## Change in volume per atom and distance to the site's neighbours across cadmium-doped crystals

The table lists 15 cadmium-doped crystals with their change in volume per atom and distance to the site's neighbours. All values come from PBEsol calculations run in Quantum ESPRESSO.

| crystal | crystal structure | defect | change in volume (%) | mean distance to neighbours (Å) |
|---|---|---|---|---|
| Ga3AlN4 | Pm | Cd-doped, cell of 32 atoms | 2.13 | 2.173 |
| Al3InO6 | R3 | Cd-doped, cell of 40 atoms | 3.62 | 2.202 |
| LaYO3 | P3m1 | Cd-doped, cell of 30 atoms | 0.48 | 2.259 |
| ScGaN2 | R-3m | Cd-doped, cell of 28 atoms | 1.27 | 2.300 |
| BP | zinc blende | Cd-doped, cell of 54 atoms | 3.20 | 2.301 |
| AlInO2 | P6_3/mmc | Cd-doped, cell of 32 atoms | 0.11 | 2.316 |
| Ti4C3 | R-3m | Cd-doped, cell of 28 atoms | 1.39 | 2.348 |
| ScInN2 | R-3m | Cd-doped, cell of 28 atoms | 1.29 | 2.359 |
| AlP | zinc blende | Cd-doped, cell of 32 atoms | 1.08 | 2.507 |
| Ni | fcc | Cd-doped, cell of 27 atoms | 2.78 | 2.529 |
| TaCu3S4 | P-43m | Cd-doped, cell of 32 atoms | 2.75 | 2.574 |
| AlIn3As4 | P-43m | Cd-doped, cell of 32 atoms | −0.26 | 2.609 |
| MgCuSn | half-Heusler | Cd-doped, cell of 24 atoms | 0.16 | 2.676 |
| RbLiSe | P4/nmm | Cd-doped, cell of 24 atoms | 4.18 | 2.797 |
| LiIn2AgTe4 | I-4 | Cd-doped, cell of 32 atoms | 1.83 | 2.828 |

Cd-doped RbLiSe has the largest change in volume per atom here, 4.18 %. Cd-doped AlIn3As4 has the smallest, −0.26 %. Put the change in volume per atom next to the distance to the site's neighbours. No clear pattern shows up in this set.